# Volume per atom and density across a set of crystals that contain germanium

We calculated the volume per atom and density of 7 crystals that contain germanium with PBE, running the calculations in VASP. The table gathers the results. Unlike the other values, the mean atomic mass is simply worked out from the formula of each crystal.

| crystal | structure | volume per atom (Å³) | density (g/cm³) | mean atomic mass (u) |
|---|---|---|---|---|
| Ge3S | Pm-3n | 19.55 | 5.3 | 62.49 |
| SiGe7 | P-43m | 23.47 | 4.7 | 67.06 |
| CuGeF3 | cubic perovskite | 13.63 | 4.7 | 38.63 |
| Si2Ge3 | Pmmm | 19.80 | 4.6 | 54.81 |
| Si2Ge | Cmmm | 16.48 | 4.3 | 42.93 |
| Li4GeN2 | I4/mmm | 10.04 | 3.0 | 18.34 |
| SiGeO4 | P4_2/mnm | 19.75 | 2.3 | 27.45 |

For volume per atom, the table runs from 10.04 Å³ for Li4GeN2 up to 23.47 Å³ for SiGe7. There is a tendency here, though not a strict law. A larger volume per atom generally goes with a higher mean atomic mass. SiGeO4 and Si2Ge run against this tendency. SiGeO4 has the larger volume per atom of the two (19.75 Å³ and 16.48 Å³), while its mean atomic mass is lower (27.45 u and 42.93 u). Splitting the table helps here. Crystals that contain silicon, 4 in all, average 19.88 Å³ in volume per atom, and the rest average 14.41 Å³. For Ge3S, the volume per atom is 19.55 Å³ and the mean atomic mass is 62.49 u. For SiGeO4, the volume per atom is 19.75 Å³, close to that of Ge3S, but the mean atomic mass is 27.45 u.